Using PBEsol as implemented in Quantum ESPRESSO, the mean nearest-neighbour distance, maximum atomic spin moment and work function of 9 films that contain vanadium were calculated. The results are shown below.

```
crystal         crystal structure                    film  mean nearest-neighbour distance (Å)  max. spin moment of an atom (μB)  work function (eV)
HfVO4(010)                      –  13 Å, O at the surface                                 1.92                              0.87                5.05
VAlO3(0001)                   R-3                  18.2 Å                                 1.87                              1.33                3.45
VNi4Si2Ge(100)                  –   9 Å, V at the surface                                 2.32                              1.54                4.21
Zr2VCN2(010)                 Imm2                   6.7 Å                                 2.14                              0.76                3.09
NbVSe4(100)                  Cmmm                   8.7 Å                                 2.43                              1.18                5.08
VSi2(0001)                 P6_222                   6.3 Å                                 2.47                              0.81                4.25
VO2(100)                 P4_2/mnm                   9.1 Å                                 1.83                              0.97                5.70
Sc2V(11-20)                 P-6m2                   4.7 Å                                 2.63                              1.41                3.62
Ti4VSi3(001)                    –  10 Å, V at the surface                                 2.47                              0.61                3.67
```

For the crystals listed, the work function and the mean nearest-neighbour distance appear to be unrelated in any clear way. Averaged over the 3 crystals that contain oxygen, the work function is 4.73 eV, compared with 3.99 eV for the rest.